Point defects in crystals that contain iron and their calculated distance to the site's neighbours and change in volume per atom

The following table gives calculated values of distance to the site's neighbours and change in volume per atom for 17 point defects in crystals that contain iron. The calculations were carried out in SevenNet 0.13.0 at the SevenNet-0 level.

```json
[
  {"crystal": "FeCo", "crystal structure": "CsCl type", "defect": "Cr-doped, cell of 32 atoms", "mean distance to neighbours (Å)": 2.42, "change in volume (%)": -4.5},
  {"crystal": "ThFe3", "crystal structure": "R-3m", "defect": "11.1% Hf", "mean distance to neighbours (Å)": 3.02, "change in volume (%)": -1.7},
  {"crystal": "FePd4", "crystal structure": "R-3m", "defect": "25% Cr", "mean distance to neighbours (Å)": 2.70, "change in volume (%)": -0.5},
  {"crystal": "ScFe2BiO6", "crystal structure": "R3", "defect": "Ti-doped, cell of 40 atoms", "mean distance to neighbours (Å)": 2.03, "change in volume (%)": -0.4},
  {"crystal": "FeNi4Pt", "crystal structure": "P3m1", "defect": "25% Li", "mean distance to neighbours (Å)": 2.56, "change in volume (%)": -0.2},
  {"crystal": "LiFeP", "crystal structure": "P4/nmm", "defect": "12.5% Cr", "mean distance to neighbours (Å)": 2.26, "change in volume (%)": 0.2},
  {"crystal": "HfFe2", "crystal structure": "cubic Laves", "defect": "12.5% Zr", "mean distance to neighbours (Å)": 2.95, "change in volume (%)": 0.3},
  {"crystal": "FeNi3", "crystal structure": "I4/mmm", "defect": "20% Zn", "mean distance to neighbours (Å)": 2.52, "change in volume (%)": 0.3},
  {"crystal": "LuFe2", "crystal structure": "cubic Laves", "defect": "25% Cu", "mean distance to neighbours (Å)": 2.57, "change in volume (%)": 0.5},
  {"crystal": "FeCoB", "crystal structure": "Fmmm", "defect": "25% C", "mean distance to neighbours (Å)": 2.14, "change in volume (%)": 0.9},
  {"crystal": "NbFe2", "crystal structure": "P6_3/mmc", "defect": "8.33% Hf", "mean distance to neighbours (Å)": 2.87, "change in volume (%)": 0.9},
  {"crystal": "Fe2B", "crystal structure": "I4/mcm", "defect": "Cu-doped, cell of 24 atoms", "mean distance to neighbours (Å)": 2.53, "change in volume (%)": 1.2},
  {"crystal": "AlGaFe3", "crystal structure": "R-3m", "defect": "25% Cd", "mean distance to neighbours (Å)": 2.84, "change in volume (%)": 1.2},
  {"crystal": "LaFe4Sb12", "crystal structure": "Im-3", "defect": "25% Ru", "mean distance to neighbours (Å)": 2.66, "change in volume (%)": 1.9},
  {"crystal": "Mn2Fe3Ni7", "crystal structure": "Fmmm", "defect": "4.76% Ag", "mean distance to neighbours (Å)": 2.62, "change in volume (%)": 1.9},
  {"crystal": "BaAl9Fe2", "crystal structure": "P6/mmm", "defect": "16.7% Au", "mean distance to neighbours (Å)": 2.65, "change in volume (%)": 2.0},
  {"crystal": "TiVFe2", "crystal structure": "P4/mmm", "defect": "25% Sc, +1% biaxial strain in the (001) plane", "mean distance to neighbours (Å)": 2.70, "change in volume (%)": 2.2}
]
```

The change in volume per atom spans a range from -4.5 % for Cr-doped FeCo up to 2.2 % for TiVFe2 with 25% Sc. No evident connection between the change in volume per atom and the distance to the site's neighbours can be read from the table.